## Computed Poisson's ratio and elastic constant C44 in crystals that contain antimony

We calculated the Poisson's ratio and elastic constant C44 of 10 crystals that contain antimony with rVV10 in the unnamed code and give the results in the table.

```
crystal	Poisson's ratio	C44 (GPa)
GeSb2Te2Se2 (R3m)	0.260	27
ScGeSnSbTe5 (P3m1)	0.255	29
Sb2Te2Se (R-3m)	0.254	21
SbTe (P-3m1)	0.249	31
SiSbTe3 (R-3)	0.279	12
Ga4BiSb3 (I4mm)	0.372	12
Ge2Sb2Se5 (P-3m1)	0.237	29
InSbSe3 (R3m)	0.350	9
ScGeSnSbSe5 (P3m1)	0.268	25
ScSn2SbSe5 (P3m1)	0.276	24
```

As a tendency, the crystals with the higher Poisson's ratios are those with the lower elastic constants C44, with some exceptions. This does not hold for GeSb2Te2Se2 against Sb2Te2Se. With 0.260 its Poisson's ratio is higher than the 0.254 of Sb2Te2Se, but its elastic constant C44 is higher: 27 GPa compared with 21 GPa. The Poisson's ratio is almost equal for SiSbTe3 (0.279) and ScSn2SbSe5 (0.276), but the elastic constant C44 is 12 GPa for the first and 24 GPa for the second.